## Effective electron mass and effective hole mass calculated for crystals of space group Cm

For 9 crystals of space group Cm, the effective electron mass and effective hole mass are given in the following table. The values were obtained from calculations with revPBE in GPAW 26.7.0. Before these calculations, the crystal structures had been relaxed with PBEsol. It should be kept in mind that the mean atomic mass follows from the formula and is not a result of the calculations.

| crystal | electron mass (mₑ) | mean atomic mass (u) | hole mass (mₑ) |
|---|---|---|---|
| Zn3Cd3Te5Se | 0.08 | 104.20 | 0.181 |
| CsRb3Se6 | 0.50 | 86.31 | 1.627 |
| Ga5InAs3P3 | 0.10 | 65.09 | 0.177 |
| Ga5As3P2 | 0.07 | 63.53 | 0.147 |
| Al2GaIn3N6 | 0.13 | 46.02 | 0.359 |
| ScAlGaInS6 | 0.64 | 44.88 | 0.621 |
| Sc2AlGaS6 | 0.60 | 37.90 | 0.561 |
| Al2GaInO6 | 0.31 | 33.45 | 3.583 |
| AlGa3O6 | 0.27 | 33.21 | 3.265 |

As a rule, crystals with a larger effective electron mass are seen to have a larger effective hole mass as well, although there are exceptions. Not all crystals follow the trend, as ScAlGaInS6 and Al2GaInO6 show. The effective electron mass is larger for ScAlGaInS6 (0.64 mₑ versus 0.31 mₑ), but the effective hole mass of ScAlGaInS6, 0.621 mₑ, is smaller than that of Al2GaInO6, 3.583 mₑ. Another exception is seen when Sc2AlGaS6 is compared with AlGa3O6. Although the effective electron mass of Sc2AlGaS6 is larger (0.60 mₑ versus 0.27 mₑ), the effective hole mass of Sc2AlGaS6 is smaller, with 0.561 mₑ against 3.265 mₑ.